The refractive index and minimum optical phonon frequency of 17 crystals that contain oxygen are tabulated below. I obtained them from calculations with r2SCAN+D3(BJ)-ATM, carried out in the unnamed code. The mean atomic mass in the table is not a calculated result. It follows directly from the chemical formula.

| crystal | long-wavelength refractive index | mean atomic mass (u) | min. optical phonon at Γ (cm⁻¹) |
|---|---|---|---|
| GeO2 (I-42d) | 1.63 | 35 | 153.28 |
| MgCO3 (R-3c) | 1.63 | 17 | 221.61 |
| Ca2PH3O6 (P-62m) | 1.73 | 18 | 92.99 |
| CO2 (I-42d) | 1.76 | 15 | 360.46 |
| La2Si2O7 (P2_1/m) | 1.78 | 41 | 55.30 |
| CdH2O2 (P-3m1) | 1.80 | 29 | 244.97 |
| SiGeSn2O8 (I-4m2) | 1.95 | 39 | 116.12 |
| GeO2 (rutile) | 2.00 | 35 | 165.13 |
| GeO2 (Pbcn) | 2.02 | 35 | 200.67 |
| Ba2TaAlO6 (Fm-3m) | 2.08 | 58 | 142.06 |
| Ti2SiGeO8 (I-4m2) | 2.33 | 27 | 130.29 |
| HgO (P3_221) | 2.35 | 108 | 39.14 |
| HfTiO4 (I4_1md) | 2.36 | 48 | 71.34 |
| SrCaTi2O6 (I-42m) | 2.38 | 32 | -84.13 |
| CaAlAsO (P6_3mc) | 2.41 | 39 | 80.28 |
| ScAuO2 (P6_3/mmc) | 2.58 | 68 | 44.64 |
| AlGaAu2O4 (R-3m) | 2.74 | 69 | 54.70 |

Crystals with a higher refractive index tend to have a lower minimum optical phonon frequency, though not in every case. One exception is GeO2 (Pbcn): its refractive index is higher than that of Ca2PH3O6 (2.02 against 1.73), yet its minimum optical phonon frequency is higher (200.67 cm⁻¹ against 92.99 cm⁻¹). I compared La2Si2O7 and CdH2O2: the refractive index is 1.78 for La2Si2O7 and 1.80 for CdH2O2, nearly equal, while the minimum optical phonon frequency is 55.30 cm⁻¹ for La2Si2O7 and 244.97 cm⁻¹ for CdH2O2. Negative entries in the phonon table are imaginary frequencies, not real negative ones. I read each of them as a sign that the structure is unstable in this form.